### Lanthanum-doped crystals: substitution energy, change in volume per atom and distance to the site's neighbours

We list 7 lanthanum-doped crystals in the table below. Each row shows the substitution energy, change in volume per atom and distance to the site's neighbours of one crystal. These values were computed with PET-OMat-S in UPET 0.3.1.

| crystal | crystal structure | defect | substitution energy (eV) | change in volume (%) | mean distance to neighbours (Å) |
|---|---|---|---|---|---|
| MgZnCd2O4 | P3m1 | La-doped, cell of 32 atoms | -1.5 | 4.2 | 2.2819 |
| MoN | P6_3/mmc | La-doped, cell of 32 atoms | 0.9 | 3.8 | 2.4085 |
| Sc2Si2O7 | Fd-3m | La-doped, cell of 44 atoms | 1.2 | 3.4 | 2.2870 |
| YCuO2 | R-3m | La-doped, cell of 28 atoms | 0.5 | 2.4 | 2.4199 |
| GdCo5 | P6/mmm | La-doped, cell of 36 atoms | 0.4 | 0.7 | 3.1027 |
| BaSrNb2O6 | Fm-3m | La-doped, cell of 40 atoms | 0.3 | 0.1 | 2.8701 |
| SrHfO3 | I4/mcm | La-doped, cell of 30 atoms | 0.0 | 0.0 | 2.6901 |

Among these crystals, the distance to the site's neighbours is largest for La-doped GdCo5 (3.1027 Å). It is smallest for La-doped MgZnCd2O4 (2.2819 Å). In most cases, the crystal with the larger change in volume per atom has the smaller distance to the site's neighbours. Compare La-doped GdCo5 with La-doped SrHfO3. The change in volume per atom is larger for La-doped GdCo5 (0.7 % against 0.0 %). The distance to the site's neighbours is larger for La-doped GdCo5 (3.1027 Å against 2.6901 Å). This runs against the tendency.